Mean nearest-neighbour distance and minimum direct gap in crystals that contain nitrogen

Calculations with PBE+D4 in VASP give the mean nearest-neighbour distance and minimum direct gap shown here. The set holds 9 crystals that contain nitrogen. The formula fixes the mean atomic mass. It is not an output of the calculations.

| crystal | structure | mean nearest-neighbour distance (Å) | mean atomic mass (u) | minimum direct gap (eV) |
|---|---|---|---|---|
| Ga3InN4 | P3m1 | 1.966 | 48 | 0.682 |
| Ba2BeN2 | I4/mmm | 2.003 | 62 | 0.849 |
| Al5InN6 | P-3m1 | 2.055 | 28 | 3.290 |
| Sr2HN | R-3m | 2.638 | 48 | 1.790 |
| Cu6Br3N | Fm-3m | 2.214 | 63 | 0.610 |
| Si3N4 | Fd-3m | 1.803 | 20 | 3.447 |
| AlIn2N3 | Cmc2_1 | 1.981 | 50 | 0.686 |
| AlN | zinc blende | 1.891 | 20 | 4.200 |
| AlBN2 | P3m1 | 1.645 | 16 | 4.997 |

At the top of the range is Sr2HN, with the largest mean nearest-neighbour distance: 2.638 Å. At the bottom is AlBN2, with 1.645 Å. As a rule, a larger mean nearest-neighbour distance goes with a higher mean atomic mass. Some crystals may not follow it. Take Sr2HN and Ba2BeN2. Sr2HN has the larger mean nearest-neighbour distance, 2.638 Å against 2.003 Å. But its mean atomic mass is lower, 48 u against 62 u.